**Band gaps of crystals that contain silicon**

For 12 crystals that contain silicon, I calculated band gaps with PBE0 in VASP, and the table collects them. Before these runs, all structures were relaxed with r2SCAN. The column for mean atomic mass doesn't depend on the calculations at all, only on the formula.

| crystal | structure | mean atomic mass (u) | band gap (eV) |
|---|---|---|---|
| CdSiSbAs | I2_12_12_1 | 84 | 1.4 |
| CuSiBiS | R3m | 83 | 1.4 |
| Si2GeSn | P31m | 62 | 1.5 |
| CuSiAsS | R3m | 50 | 1.7 |
| Ti4PdPt3SiSn3 | R3m | 106 | 1.8 |
| Ti4PdPt3Si4 | P-43m | 83 | 2.3 |
| HfSiC2 | R3m | 58 | 2.7 |
| SiSn3O8 | R-3 | 43 | 3.7 |
| SiC | wurtzite | 20 | 3.9 |
| HfSi2GeO8 | P-1 | 36 | 5.5 |
| SiGeO4 | Cmmm | 27 | 6.0 |
| SiGeO4 | P321 | 27 | 6.6 |

Averaged over the 4 crystals that contain oxygen, the band gap is 5.5 eV, compared with 2.1 eV for the rest. There is a tendency for band gap and mean atomic mass to move in opposite directions: where the band gap is larger, the mean atomic mass is usually lower. Compare Ti4PdPt3SiSn3 with CuSiBiS: Ti4PdPt3SiSn3 has the larger band gap, 1.8 eV against 1.4 eV, while its mean atomic mass of 106 u is higher than the 83 u of CuSiBiS. There is also a mismatch between Ti4PdPt3Si4 and CuSiAsS. With 2.3 eV, Ti4PdPt3Si4 has a larger band gap than CuSiAsS at 1.7 eV, and still the mean atomic mass of Ti4PdPt3Si4, 83 u, is higher than the 50 u found for CuSiAsS.